This page collects calculated minimum optical phonon frequency and volume per atom for 10 crystals that contain zinc. The calculations used PBEsol+U as implemented in VASP 6.6.1. Only the mean atomic mass is not a calculated value. It is derived from the formula.

```
crystal    structure  min. optical phonon at Γ (cm⁻¹)  volume per atom (Å³)  mean atomic mass (u)
ZnSiN2          P3m1                           170.25                  10.2                 30.37
ZnO         wurtzite                            97.45                  11.2                 40.69
ZnCdO2        P4/mmm                          −169.73                  11.3                 52.45
ZnAlSeN          R3m                           102.10                  15.3                 46.34
ZnAlPSe          R3m                            76.83                  21.1                 50.58
SrZnCdAs2       P3m1                            59.39                  23.5                 83.05
Zn2TeSe         P3m1                            42.93                  24.4                 84.33
ZnAlSbSe         R3m                            49.12                  25.8                 73.27
MgZnTeSe        Pmm2                            53.06                  27.1                 74.06
ZnPbTe2        P-4m2                            33.69                  35.8                131.94
```

Crystals with a higher minimum optical phonon frequency mostly have a lower mean atomic mass. SrZnCdAs2 and ZnCdO2 break the pattern. SrZnCdAs2 has the higher minimum optical phonon frequency, 59.39 cm⁻¹ to −169.73 cm⁻¹, but its mean atomic mass is higher, 83.05 u to 52.45 u. At the two ends of the minimum optical phonon frequency range are ZnSiN2, with 170.25 cm⁻¹, and ZnCdO2, with −169.73 cm⁻¹.

The table lists imaginary phonon frequencies as negative numbers. Where one appears, the structure is not stable in this form. Some of these crystals exist only on paper, and calculations of this kind cannot tell whether they can be made.